Computed values of minimum direct gaps for crystals that contain selenium

The minimum direct gaps of 13 crystals that contain selenium were calculated with PBE by means of FLEUR MaX-R8.1. The values are reported in the table below. Prior to these calculations, the structures had been relaxed with PBEsol. It should be borne in mind that the mean atomic mass is determined by the chemical formula alone and was not calculated.

| crystal | structure | mean atomic mass (u) | minimum direct gap (eV) |
|---|---|---|---|
| Sc2SeO2 | I4/mmm | 40 | 2.06 |
| Zn2SeS | Pmn2_1 | 60 | 1.66 |
| Cs2SeCl6 | Fm-3m | 62 | 2.82 |
| Zn3Cd2SeS4 | R3m | 63 | 0.85 |
| FeSe2 | Pnnm | 71 | 0.97 |
| Cd4SeS3 | P3m1 | 78 | 0.81 |
| La2HSe2I | Pmm2 | 94 | 0.56 |
| MgHgSe2 | R3m | 96 | 0.30 |
| MgPb2SeS2 | P3m1 | 97 | 0.67 |
| ZrHfSe4 | P2_1/m | 98 | 0.58 |
| La2Se3 | P-3m1 | 103 | 1.75 |
| MgHgTeSe | Pmm2 | 108 | 0.50 |
| Pb3TeSe2 | I4/mmm | 151 | 0.26 |

The minimum direct gap ranges from 0.26 eV for Pb3TeSe2 to 2.82 eV for Cs2SeCl6. As a rule, though not without exceptions, the crystals with the higher mean atomic masses are those with the smaller minimum direct gaps. An exception is provided by La2Se3 and Cd4SeS3. The mean atomic mass is higher for La2Se3, at 103 u compared with 78 u, yet the minimum direct gap of La2Se3 is larger, at 1.75 eV compared with 0.81 eV.